**Density and volume per atom of crystals of space group I4/mmm**

Here we have 10 crystals of space group I4/mmm, and the table gives their density and volume per atom as we calculate them with r2SCAN in VASP. The mean atomic mass in the table doesn't come from the calculations. We get it straight from the formula.

| crystal | density (g/cm³) | mean atomic mass (u) | volume per atom (Å³) |
|---|---|---|---|
| Zr2GeO6 | 6.21 | 39.01 | 10.427 |
| Rb2SnBr4Cl2 | 3.83 | 75.57 | 32.748 |
| Zr3Nb2C5 | 6.98 | 51.95 | 12.360 |
| ZrZn3 | 7.33 | 71.84 | 16.270 |
| BaLi2Ta2O7 | 7.19 | 52.09 | 12.038 |
| Na2Sn5Bi | 6.58 | 106.06 | 26.769 |
| Cu2Pt2Te3S | 9.87 | 116.51 | 19.611 |
| TaSi2 | 9.03 | 79.04 | 14.529 |
| SnPb2TeSe2 | 7.45 | 136.44 | 30.426 |
| Zr3TiN4 | 6.80 | 47.20 | 11.531 |

The table shows a clear tendency. Crystals whose mean atomic mass is higher mostly have a volume per atom that is larger too. Cu2Pt2Te3S breaks this: its mean atomic mass is 116.51 u against 75.57 u for Rb2SnBr4Cl2, so it has the higher mean atomic mass, yet its volume per atom of 19.611 Å³ is smaller than the 32.748 Å³ of Rb2SnBr4Cl2. Whether all of these crystals can be made is something these calculations do not show. A few exist only on paper.